### Exercise: comparing formation energy, density and band gap across crystals that contain tantalum

We start from a table of 6 crystals that contain tantalum. For each one it gives the formation energy, density and band gap, as calculated with revPBE in the unnamed plane-wave code.

| crystal | structure | formation energy (eV/atom) | density (g/cm³) | band gap (eV) |
|---|---|---|---|---|
| Ba2TaAlO6 | Fm-3m | −2.814 | 7.28 | 3.6 |
| TaNbO5 | P2/m | −2.595 | 4.57 | 2.5 |
| BaTaAlPbO6 | F-43m | −2.423 | 8.34 | 3.4 |
| TaAlPb2O6 | Fm-3m | −2.032 | 9.45 | 2.8 |
| TaCrC2 | P4/mmm | −0.239 | 10.20 | 0.0 |
| TaAu7 | Im-3m | 0.223 | 17.66 | 0.0 |

Of the crystals in the table, TaAu7 has the highest formation energy, 0.223 eV/atom, and Ba2TaAlO6 the lowest, −2.814 eV/atom. Crystals with a higher formation energy mostly have a higher density as well. Not every pair follows this. Although TaNbO5 has a higher formation energy than Ba2TaAlO6 (−2.595 eV/atom against −2.814 eV/atom), its density is lower (4.57 g/cm³ against 7.28 g/cm³). Band gaps calculated with revPBE are usually smaller than measured ones. As a rule, revPBE overestimates volumes slightly and therefore underestimates densities slightly.